## The volume per atom, formation energy, Fermi velocity and density of crystals of three elements

The table below lists the volume per atom, formation energy, Fermi velocity and density of 7 crystals of three elements, all of which were calculated with PBE in the unnamed code.

```
crystal	structure	volume per atom (Å³)	formation energy (eV/atom)	mean Fermi velocity (×10⁵ m/s)	density (g/cm³)
ScZn2Ru	Heusler	15.5	-0.2342	3.31	7.4
BSbP2	P3m1	20.2	0.2136	3.70	4.0
NiSiC	half-Heusler	10.8	0.8481	4.91	5.1
NbCo2Ni	Pmm2	12.5	-0.0611	2.81	8.9
WSiC2	P-4m2	11.9	0.4249	3.96	8.2
NiPdW2	Pmmm	14.5	0.1045	3.34	15.3
TiTaN2	R-3m	10.2	-1.3076	7.90	10.5
```

The Fermi velocity ranges from 2.81 ×10⁵ m/s for NbCo2Ni, which has the lowest Fermi velocity, up to 7.90 ×10⁵ m/s for TiTaN2, which has the highest Fermi velocity. Crystals with a larger volume per atom tend to have a lower Fermi velocity, although this is a general tendency and not a strict rule. An example that breaks the trend is BSbP2, whose volume per atom of 20.2 Å³ is larger than the 12.5 Å³ of NbCo2Ni, but whose Fermi velocity of 3.70 ×10⁵ m/s is higher than the 2.81 ×10⁵ m/s of NbCo2Ni.